# Computed refractive indices at 589 nm with excitons across crystals that contain nitrogen

For 7 crystals that contain nitrogen, we calculated the refractive indices at 589 nm with excitons using HSE06+BSE as implemented in VASP, and the results are collected here. Before the calculations, the structures were relaxed using r2SCAN+rVV10. The mean atomic mass is not a calculated result but follows directly from the formula.

```
crystal    structure  refractive index at 589 nm, with excitons  mean atomic mass (u)
GaN            P-6m2                                      2.554                  41.9
Ga5BN6         P-62m                                      2.442                  37.0
Ga2BN3          Amm2                                      2.342                  32.0
AlB2N3            Cm                                      2.331                  15.1
GaB2N3          Amm2                                      2.274                  22.2
BN               R3m                                      2.207                  12.4
BN       zinc blende                                      2.197                  12.4
```

The refractive index at 589 nm with excitons is highest for GaN (2.554) and lowest for BN (zinc blende) (2.197). As a general tendency, the refractive index at 589 nm with excitons is higher in crystals whose mean atomic mass is higher. GaB2N3 and AlB2N3 go against this trend: GaB2N3 has the higher mean atomic mass of the two (22.2 u against 15.1 u), yet its refractive index at 589 nm with excitons is lower (2.274 against 2.331). On average, the refractive index at 589 nm with excitons is 2.403 for the 4 crystals that contain gallium and 2.245 for the others.